Films that contain tungsten: calculated density of states near the Fermi level and work function

The density of states near the Fermi level and work function of 8 films that contain tungsten were calculated with PBEsol in CP2K 2026.2, and the results are collected in the following table. Before these calculations, the structures were relaxed with PBE, a different method.

| crystal | crystal structure | film | DOS within 0.2 eV of the Fermi level (states/eV per atom) | work function (eV) |
|---|---|---|---|---|
| WMoSi4(100) | C2/m | 15.7 Å | 0.32 | 4.586 |
| WSiC2(11-20) | R3m | 7.8 Å | 0.41 | 4.778 |
| TaWN2(100) | Imm2 | 7.3 Å | 0.42 | 4.640 |
| Ag2W3(110) | – | 11 Å, Ag at the surface | 0.67 | 4.723 |
| WMoC2(10-10) | P-3m1 | 5.1 Å | 0.68 | 4.803 |
| NbWSi2Ge2(010) | Amm2 | 4.7 Å | 0.96 | 4.522 |
| CoWP(010) | Pnma | 7.5 Å | 0.97 | 4.916 |
| TaNbW3(110) | I4mm | 4.6 Å | 1.38 | 4.637 |

The density of states near the Fermi level ranges from 0.32 states/eV per atom for WMoSi4(100) up to 1.38 states/eV per atom for TaNbW3(110). The work function does not follow the density of states near the Fermi level in any obvious way here.